# Exercise: comparing maximum shift of a host atom, outward shift of the neighbours and defect formation energy across point defects in crystals that contain vanadium

We start from a table of 6 point defects in crystals that contain vanadium. The columns give the maximum shift of a host atom, outward shift of the neighbours and defect formation energy, which were obtained from PET-OMAD-S calculations run in UPET.

```
crystal    crystal structure                                            defect  max. shift of a host atom (Å)  mean outward shift of neighbours (Å)  defect formation energy (eV)
VMoN2                  P-3m1                V-on-Mo antisite, cell of 36 atoms                            0.0                                -0.042                         -1.21
NbVC2                   R-3m                V-on-Nb antisite, cell of 28 atoms                            0.1                                -0.057                          0.24
TaNb3V2C6               C2/m  V-on-Nb antisite (site 1 of 2), cell of 36 atoms                            0.1                                -0.053                          0.30
VWN2                    Imm2                       N vacancy, cell of 31 atoms                            0.0                                -0.004                          2.35
V2AlC               P6_3/mmc                      Al vacancy, cell of 31 atoms                            0.0                                -0.006                          2.70
Ti2VCN2                 P3m1        Ti vacancy (next to 6 N), cell of 23 atoms                            0.1                                 0.056                          3.90
```

In most rows, the defect formation energy is higher when the outward shift of the neighbours is larger. This is a tendency rather than a strict rule. Compare the V-on-Mo antisite in VMoN2 and the V-on-Nb antisite in NbVC2. The V-on-Mo antisite in VMoN2 has the larger outward shift of the neighbours, -0.042 Å against -0.057 Å. But its defect formation energy, -1.21 eV, is lower than the 0.24 eV of the V-on-Nb antisite in NbVC2.

Each defect is neutral, and any atom added or removed is exchanged with its pure element.